### A table of density, volume per atom and band gap for crystals of space group P2_1/m

Collected here are the density, volume per atom and band gap of 10 crystals of space group P2_1/m, as obtained from PBEsol calculations in the unnamed code. Unlike the other columns, the mean atomic mass is not calculated but follows directly from the formula.

```
crystal  density (g/cm³)  volume per atom (Å³)  mean atomic mass (u)  band gap (eV)
HfO3                7.88                 11.93                  56.6            3.4
ZrSe3               5.84                 23.33                  82.0            0.0
Sn3O4               5.57                 17.89                  60.0            1.0
ZrO3                4.77                 12.11                  34.8            3.5
Ti2O3               4.46                 10.71                  28.7            0.0
RbGeBr3             3.86                 34.24                  79.6            2.9
RbOH                3.45                 16.43                  34.2            3.2
Al                  2.69                 16.67                  27.0            0.0
NaOH                2.13                 10.41                  13.3            3.0
K                   0.88                 73.82                  39.1            0.0
```

A tendency can be seen for the volume per atom to be larger in crystals whose mean atomic mass is higher. For HfO3 and Al the tendency does not hold. With 56.6 u, the mean atomic mass of HfO3 is higher than the 27.0 u of Al, yet its volume per atom, 11.93 Å³, is smaller than 16.67 Å³. Further, the volume per atom of ZrSe3 (23.33 Å³) is smaller than that of K (73.82 Å³), even though ZrSe3 has the higher mean atomic mass of the two, with 82.0 u against 39.1 u. Among these crystals, the largest volume per atom belongs to K (73.82 Å³) and the smallest volume per atom to NaOH (10.41 Å³). The 6 crystals that contain oxygen have a mean volume per atom of 13.25 Å³, the others one of 37.02 Å³.